### The band gaps of crystals of space group R32

In this section we turn to 9 crystals of space group R32, whose band gaps were calculated with AM05 using SIESTA 5.4.2 and are set out in the table below. The crystal structures used here had been relaxed beforehand with PBEsol. The mean atomic mass in the table is not a result of the calculations but follows directly from the chemical formula.

```
crystal	band gap (eV)	mean atomic mass (u)
YAlO3	4.4	32.8
AlGaO3	3.9	28.9
CaHfAl2O6	3.9	36.9
BaHfAl2O6	3.2	46.6
HfAl2PbO6	2.3	53.6
ScFeO3	0.9	29.8
InFeO3	0.7	43.7
GaFeO3	0.6	34.7
VAlO3	0.0	25.2
```

The mean atomic mass and the band gap of these crystals do not appear to be related in any clear way.